Calculated with PBEsol in the unnamed plane-wave code, the density and mean nearest-neighbour distance of 12 crystals of space group P3m1 are collected in the table below.

| crystal | density (g/cm³) | mean nearest-neighbour distance (Å) |
|---|---|---|
| CuAgRh | 10.94 | 2.61 |
| HfNb2CN2 | 10.16 | 2.21 |
| Zr2HfC2N | 8.98 | 2.28 |
| ZrHfCr2C2N2 | 8.33 | 2.14 |
| CuAgSn3 | 7.88 | 2.76 |
| MgCd3O4 | 5.86 | 2.10 |
| Al2In4PN5 | 5.64 | 2.08 |
| GaCuSe2 | 5.57 | 2.37 |
| AlGa4BN6 | 5.37 | 1.83 |
| MgCdTe2 | 4.82 | 2.79 |
| LiAlTe2 | 4.63 | 2.74 |
| Si5Ge6Sn | 4.29 | 2.42 |

Sorting by the mean nearest-neighbour distance leaves the density without a clear pattern. At 10.94 g/cm³, the density of CuAgRh is the highest in the set, and at 4.29 g/cm³, that of Si5Ge6Sn is the lowest. With almost equal mean nearest-neighbour distances of 2.76 Å and 2.74 Å, the crystals CuAgSn3 and LiAlTe2 still differ in density, at 7.88 g/cm³ and 4.63 g/cm³.